# Mean nearest-neighbour distance and density calculated for crystals that contain phosphorus

The table below lists the mean nearest-neighbour distance and density of 18 crystals that contain phosphorus. All values were calculated with optB88-vdW in VASP.

```
crystal,structure,mean nearest-neighbour distance (Å),density (g/cm³)
AlInAsP,Pmm2,2.4723,4.16
NbP,I4_1md,2.5560,6.32
Ga2AsP,R3m,2.4090,4.59
Be2PbP2,P-3m1,2.3858,5.51
AlGaIn2As2P2,Fmm2,2.4739,4.50
TaP,I4_1md,2.5390,10.99
Cd2PCl,P3m1,2.5642,4.26
Ga2InAs2P,P3m1,2.4934,4.90
Ga2BP3,Imm2,2.1233,3.87
AlGaPN,I-4m2,2.3030,4.41
W4PI,P4mm,2.7211,13.24
Al2SbP,P3m1,2.4686,3.41
Sb4PI,P4mm,2.8235,5.75
In3SbP2,Imm2,2.6226,4.98
Nb4CoP,P4/mcc,2.5697,8.04
Ta2AsP,Pc,2.5684,11.51
Al2PN,P4/mmm,2.3162,3.24
B2PN,P-6m2,1.6863,2.21
```

The mean nearest-neighbour distance ranges from 1.6863 Å for B2PN to 2.8235 Å for Sb4PI. In most cases, a larger mean nearest-neighbour distance goes together with a higher density.

Comparing Cd2PCl with Be2PbP2 shows an exception. The mean nearest-neighbour distance of Cd2PCl is larger (2.5642 Å against 2.3858 Å), while its density is lower (4.26 g/cm³ against 5.51 g/cm³). Two crystals with nearly equal mean nearest-neighbour distance are Cd2PCl (2.5642 Å) and Ta2AsP (2.5684 Å). Their density still differs clearly: 4.26 g/cm³ for Cd2PCl, 11.51 g/cm³ for Ta2AsP.

Whether all of these crystals can be made is not something these calculations can tell. Some of them are known only on paper.